# Density and volume per atom in a set of crystals of space group P2_1/c

The table covers 14 crystals of space group P2_1/c. Its columns give the density and volume per atom, computed with PET-OMAD-S+D3(BJ) in UPET 0.3.1. Mean atomic mass comes from the chemical formula alone. No calculation was needed for it.

```
crystal,density (g/cm³),mean atomic mass (u),volume per atom (Å³)
HC2,1.518,8.34,9.1
CuP2,4.633,41.83,15.0
ZrO2,6.036,41.07,11.3
MgH6C2,1.275,6.04,7.9
H2C4SN,1.818,12.02,11.0
YScAl2O6,4.262,28.38,11.1
NaBH4O4,2.063,10.18,8.2
La2MgTiO6,6.112,44.60,12.1
SiGeO4,5.364,27.45,8.5
HfO2,10.514,70.16,11.1
ZnGeN2,5.889,41.51,11.7
SnH20Se2C8Cl4,2.293,15.28,11.1
H3CF,1.252,6.81,9.0
SnSiO4,6.025,35.13,9.7
```

The largest volume per atom belongs to CuP2, with 15.0 Å³. The smallest volume per atom belongs to MgH6C2, with 7.9 Å³. Crystals with a higher mean atomic mass tend to have a larger volume per atom as well. The rule is not strict.

HfO2 is an exception. Its mean atomic mass is higher than that of ZnGeN2 (70.16 u against 41.51 u). Yet its volume per atom is smaller: 11.1 Å³ against 11.7 Å³. Split the table in two. The 6 crystals that contain hydrogen have a mean volume per atom of 9.4 Å³. The others have a mean of 11.3 Å³. Compare CuP2 and ZnGeN2. The mean atomic mass is nearly equal, 41.83 u against 41.51 u, but the volume per atom is not: 15.0 Å³ for CuP2, 11.7 Å³ for ZnGeN2.